The table lists maximum shift of a host atom, density of states near the Fermi level and outward shift of the neighbours for 7 barium vacancies, all calculated with r2SCAN in VASP 6.6.1.

```
crystal	crystal structure	defect	max. shift of a host atom (Å)	DOS within 0.4 eV of the Fermi level (states/eV per atom)	mean outward shift of neighbours (Å)
BaAl4	I4/mmm	Ba vacancy, cell of 44 atoms	0.1	0.259	0.0
BaCoO3	P6_3/mmc	Ba vacancy, cell of 29 atoms	0.1	0.324	0.1
BaYCo2O5	P4/mmm	Ba vacancy, cell of 35 atoms	0.1	0.419	0.1
Ba2LiOsO6	Fm-3m	Ba vacancy, cell of 39 atoms	0.1	0.431	0.0
Ba3HfPb2O9	P4/mmm	Ba vacancy (site 1 of 2), cell of 29 atoms	0.2	0.656	0.1
Ba3N	P6_3/mcm	Ba vacancy, cell of 23 atoms	0.4	0.729	0.4
Ba3Ca	P6_3/mmc	Ba vacancy, cell of 23 atoms	0.3	1.689	0.0
```

The Ba vacancy in Ba3Ca shows the highest density of states near the Fermi level here (1.689 states/eV per atom), the Ba vacancy in BaAl4 the lowest (0.259 states/eV per atom). In most cases, the density of states near the Fermi level is higher where the maximum shift of a host atom is larger. Against the trend, the density of states near the Fermi level of the Ba vacancy in Ba3N (0.729 states/eV per atom) is lower than that of the Ba vacancy in Ba3Ca (1.689 states/eV per atom), even though the maximum shift of a host atom of the Ba vacancy in Ba3N is larger, 0.4 Å against 0.3 Å. For the 4 crystals that contain oxygen, the mean density of states near the Fermi level comes to 0.458 states/eV per atom. The other crystals give a mean of 0.892 states/eV per atom.